Calculated band gap and effective hole mass of crystals that contain nitrogen

The table below lists the calculated band gap and effective hole mass of 17 crystals that contain nitrogen, obtained with TPSS in VASP. These values were computed on structures relaxed beforehand with r2SCAN.

```
crystal       structure  band gap (eV)  hole mass (mₑ)
Y2ScAl8InN12         Cm           2.77            1.50
YScAl4N6             Cm           2.54            1.47
ScAl5N6            P3m1           3.05            1.40
YAl4InN6             Cm           2.32            1.35
Hf3Ge3N8            P-6           1.70            1.32
ScAlIn2N4         I-4m2           0.86            0.83
ScInN2             P2/m           1.58            0.61
GaAl3N4              Cc           3.26            0.59
ZnSiN2              R3m           0.77            0.57
ScGa5N6            P3m1           2.01            0.53
YSc4AlIn2N8        C2/m           1.19            0.48
Sc6AlInN8            P2           0.76            0.45
Al5InP4N2            Pm           0.60            0.36
LiTaN2             R-3m           1.41            0.35
TaCuN2             R-3m           0.54            0.33
Sc2AlInN4          Cmmm           0.97            0.30
Al8SbAs4PN2        Fmm2           0.56            0.30
```

Splitting the table helps. For the 4 crystals that contain yttrium, the mean effective hole mass is 1.20 mₑ, and for the remaining ones it is 0.61 mₑ. If the rows are compared pairwise, the one with the larger band gap usually also has the larger effective hole mass. Compare GaAl3N4 with YAl4InN6. With 3.26 eV against 2.32 eV, GaAl3N4 has the larger band gap, and still its effective hole mass is smaller: 0.59 mₑ against 1.35 mₑ. Another exception appears with ScGa5N6 and ScAlIn2N4: ScGa5N6 has the larger band gap (2.01 eV against 0.86 eV), yet its effective hole mass is smaller than that of ScAlIn2N4 (0.53 mₑ against 0.83 mₑ).